### Calculated density of states near the Fermi level and net spin moment per atom of crystals of three elements

Below, 10 crystals of three elements are compared by their density of states near the Fermi level and net spin moment per atom. Every entry is a calculated result, obtained with SCAN in VASP 6.6.1. Each crystal structure had first been relaxed using PBE.

```
crystal                     DOS within 0.2 eV of the Fermi level (states/eV per atom)  net moment per atom (μB)
TiCu4W (F-43m)                                                                   0.80                      0.46
LaFeTe3 (cubic perovskite)                                                       1.20                      0.64
ZrFePd (Imma)                                                                    0.85                      0.64
ScFePd (Imma)                                                                    0.70                      0.83
Co3Ni3Cu2 (P4mm)                                                                 0.67                      0.93
Fe2Co3Ni3 (P4mm)                                                                 0.64                      1.65
Mn3Co3Ni4 (P4mm)                                                                 0.66                      1.87
Fe5CuRh4 (P4/m)                                                                  0.78                      2.02
Fe5NiRh4 (P4/m)                                                                  0.86                      2.11
Mn6InSn (P-6m2)                                                                  0.79                      2.37
```

The density of states near the Fermi level ranges from 0.64 states/eV per atom for Fe2Co3Ni3 to 1.20 states/eV per atom for LaFeTe3. The density of states near the Fermi level does not follow the net spin moment per atom in any evident way. The 3 crystals that contain cobalt have a mean density of states near the Fermi level of 0.66 states/eV per atom. For the others, the mean is 0.85 states/eV per atom.